This table holds calculated transverse speed of sound, longitudinal speed of sound, Young's modulus and Poisson's ratio for 12 crystals of four elements. The method is MACE-MPA-0, the program MACE.

<table>
<tr><th>crystal</th><th>structure</th><th>transverse speed of sound (km/s)</th><th>longitudinal speed of sound (km/s)</th><th>Young's modulus (GPa)</th><th>Poisson's ratio</th></tr>
<tr><td>ZrZnCu2Se4</td><td>I-42m</td><td>1.357</td><td>3.63</td><td>27.20</td><td>0.4190</td></tr>
<tr><td>Cd8TeSe3S4</td><td>P3m1</td><td>1.646</td><td>3.49</td><td>36.69</td><td>0.3573</td></tr>
<tr><td>LuZnAlPd</td><td>F-43m</td><td>1.249</td><td>3.71</td><td>39.59</td><td>0.4362</td></tr>
<tr><td>Sr2TiRuS6</td><td>I4/m</td><td>2.704</td><td>5.47</td><td>80.74</td><td>0.3384</td></tr>
<tr><td>Pd3Rh3Bi5Sb</td><td>Cm</td><td>1.650</td><td>3.48</td><td>83.49</td><td>0.3550</td></tr>
<tr><td>SiGe3N4O2</td><td>P1</td><td>3.912</td><td>6.63</td><td>152.63</td><td>0.2329</td></tr>
<tr><td>Ni7Cu4PdSn4</td><td>Pmmm</td><td>2.486</td><td>4.82</td><td>154.36</td><td>0.3190</td></tr>
<tr><td>MgSc4CdO8</td><td>F-43m</td><td>3.808</td><td>7.21</td><td>156.22</td><td>0.3064</td></tr>
<tr><td>Co2NiPtB4</td><td>Pm</td><td>2.627</td><td>6.11</td><td>190.12</td><td>0.3865</td></tr>
<tr><td>Al5CuWMo</td><td>P4/mmm</td><td>3.326</td><td>6.29</td><td>200.66</td><td>0.3059</td></tr>
<tr><td>ZrHf2SnO8</td><td>C2/m</td><td>3.338</td><td>6.53</td><td>255.05</td><td>0.3231</td></tr>
<tr><td>ZrHf2TaN4</td><td>P3m1</td><td>3.511</td><td>6.27</td><td>387.55</td><td>0.2713</td></tr>
</table>

The transverse speed of sound ranges from 1.249 km/s for LuZnAlPd to 3.912 km/s for SiGe3N4O2. A higher longitudinal speed of sound tends to go with a higher transverse speed of sound. One exception is LuZnAlPd. Its longitudinal speed of sound is higher than that of Pd3Rh3Bi5Sb, 3.71 km/s against 3.48 km/s, but its transverse speed of sound is lower, 1.249 km/s against 1.650 km/s. The 3 crystals that contain oxygen have a mean transverse speed of sound of 3.686 km/s, the others one of 2.284 km/s.